## Table of density, lattice parameter b and volume per atom for crystals of space group Pm that contain arsenic

I ran PET-OMat-S+D3(BJ) calculations in UPET for 8 crystals of space group Pm that contain arsenic, and the table collects their density, lattice parameter b and volume per atom.

| crystal | density (g/cm³) | b (Å) | volume per atom (Å³) |
|---|---|---|---|
| AlGa2BAs4 | 4.9 | 3.83 | 20.4 |
| Al2GaInAsP3 | 3.8 | 3.96 | 22.1 |
| Ga3AlAs4 | 4.9 | 4.01 | 22.9 |
| Al4SbAsP2 | 3.3 | 4.01 | 22.9 |
| Ga4SbAsP2 | 4.9 | 4.01 | 22.9 |
| In4SbAsP2 | 5.2 | 4.32 | 28.6 |
| AlGa2InBi2As2 | 6.1 | 4.33 | 28.7 |
| Ga2In2Sb3As | 5.5 | 4.41 | 30.3 |

Crystals with a larger lattice parameter b mostly have a higher density as well, though not in every case. One exception is Al4SbAsP2: its lattice parameter b is larger than that of AlGa2BAs4 (4.01 Å against 3.83 Å), yet its density is lower (3.3 g/cm³ against 4.9 g/cm³). The 4 crystals that contain phosphorus have a mean density of 4.3 g/cm³. The others average 5.3 g/cm³. The highest density in the table belongs to AlGa2InBi2As2 (6.1 g/cm³), the lowest to Al4SbAsP2 (3.3 g/cm³).